The densities of states near the Fermi level in this table were calculated for 12 crystals of space group I4mm with PBE. The calculations were run in FLEUR MaX-R8.1. Structural relaxation had been done earlier, with PBEsol. The mean atomic mass is taken from the formula of each crystal, not from the calculations.

```
crystal,mean atomic mass (u),DOS within 0.2 eV of the Fermi level (states/eV per atom)
W2MoSi5Ge,75,0.099
Al3NiCu,41,0.405
SnPbSeO2,87,0.407
HfTa2Nb2N5,80,0.356
HfCrAlN3,50,0.171
Al3FeCo2Ni2,47,0.523
HfRuMoN3,70,0.726
MnAlMo,59,0.465
WSiGe,95,0.151
ZrTi2N2O,38,0.523
In2Ni3Au,100,0.660
In2Ni3Ag,86,0.636
```

In this table, the mean atomic mass and the density of states near the Fermi level show no clear relation to each other. The density of states near the Fermi level ranges from 0.099 states/eV per atom for W2MoSi5Ge to 0.726 states/eV per atom for HfRuMoN3.